This entry covers 12 elemental crystals. Their transverse speed of sound and basal-plane Drude plasma energy come from PBEsol calculations run in Quantum ESPRESSO 7.5.

\begin{tabular}{lrr}
\hline
crystal & transverse speed of sound (km/s) & basal-plane Drude plasma energy (eV) \\
\hline
Ag (hcp) & 1.83 & 9.03 \\
Zr (hcp) & 2.16 & 3.96 \\
Y (hcp) & 2.40 & 3.51 \\
Cu (P6\_3/mmc) & 2.54 & 8.72 \\
Ir (hcp) & 2.67 & 8.69 \\
Ti (hcp) & 3.08 & 3.88 \\
Sc (hcp) & 3.30 & 3.22 \\
Os (hcp) & 3.53 & 8.06 \\
Co (hcp) & 3.59 & 6.28 \\
Tc (hcp) & 3.64 & 7.73 \\
Ti (P6/mmm) & 3.65 & 3.27 \\
Ru (hcp) & 4.18 & 8.56 \\
\hline
\end{tabular}

The basal-plane Drude plasma energy ranges from 3.22 eV for Sc up to 9.03 eV for Ag. The transverse speed of sound does not follow the basal-plane Drude plasma energy in any clear way here. Take Cu and Ru: their basal-plane Drude plasma energy hardly differs (8.72 eV versus 8.56 eV), yet their transverse speed of sound is 2.54 km/s and 4.18 km/s.